The extinction coefficient at 193 nm, reflectance at 589 nm and refractive index at 193 nm of crystals that contain copper from calculation

I ran r2SCAN calculations in VASP for 8 crystals that contain copper, and the table gives their extinction coefficient at 193 nm, reflectance at 589 nm and refractive index at 193 nm. Before these calculations, I relaxed the crystal structures with PBEsol. Mean atomic masses are taken from the formulas and are not calculated results.

```
crystal	mean atomic mass (u)	extinction coefficient at 193 nm	reflectance at 589 nm (%)	refractive index at 193 nm
CuAg (P4/mmm)	86	1.37	83.9	1.03
TiAlCu6 (Pmm2)	57	2.10	54.5	1.24
ZrZnCu2Se4 (I-42m)	75	1.51	38.0	1.64
Cu2HgSnTe4 (I-4)	120	2.12	36.7	1.52
ZrZnCuAgSe4 (I-4)	80	1.40	35.1	1.86
Cu2HgSnSe4 (I-4)	95	1.74	31.7	2.07
CuInS2 (I-42d)	61	1.78	29.2	2.30
Cu2HgSnS4 (I-4)	72	1.53	27.1	2.18
```

At the top of the reflectance at 589 nm range is CuAg with 83.9 %, and at the bottom is Cu2HgSnS4 with 27.1 %. The reflectance at 589 nm and the refractive index at 193 nm tend to move in opposite directions in this set. The tendency does not hold for ZrZnCu2Se4 and Cu2HgSnTe4. With 38.0 % against 36.7 %, ZrZnCu2Se4 has the higher reflectance at 589 nm, but its refractive index at 193 nm, 1.64, is higher than that of Cu2HgSnTe4, 1.52. Averaged over the 3 crystals that contain tin, the reflectance at 589 nm is 31.8 %. For the rest it is 48.1 %.